### The lattice parameter a and formation energy of crystals of space group P4/nmm that contain antimony

Below you will find 6 crystals of space group P4/nmm that contain antimony. Their lattice parameter a and formation energy were calculated with PBEsol, and SIESTA was the program used. The column with the mean atomic mass is worked out from the formula and is not an output of the calculations.

| crystal | a (Å) | mean atomic mass (u) | formation energy (eV/atom) |
|---|---|---|---|
| ZnInSb | 3.975 | 101 | 0.08 |
| LiZnSb | 4.222 | 65 | -0.28 |
| NaZnSb | 4.382 | 70 | -0.27 |
| LaAgSb2 | 4.399 | 123 | -0.75 |
| KZnSb | 4.574 | 75 | -0.35 |
| KCdSb | 4.725 | 91 | -0.42 |

The largest lattice parameter a belongs to KCdSb, at 4.725 Å. At the other end sits ZnInSb, whose lattice parameter a of 3.975 Å is the smallest in the table. As a general pattern, the lattice parameter a tends to be smaller where the formation energy is higher. Some crystals may not follow it.

Not every pair follows it. Compare NaZnSb and LiZnSb: the formation energy of NaZnSb is -0.27 eV/atom, that of LiZnSb is -0.28 eV/atom, but for the lattice parameter a we find 4.382 Å for NaZnSb and 4.222 Å for LiZnSb, so the lattice parameter a of NaZnSb is larger. Here is a series in which only one element moves down its group: LiZnSb 4.222 Å, NaZnSb 4.382 Å, KZnSb 4.574 Å. The lattice parameter a grows with each step.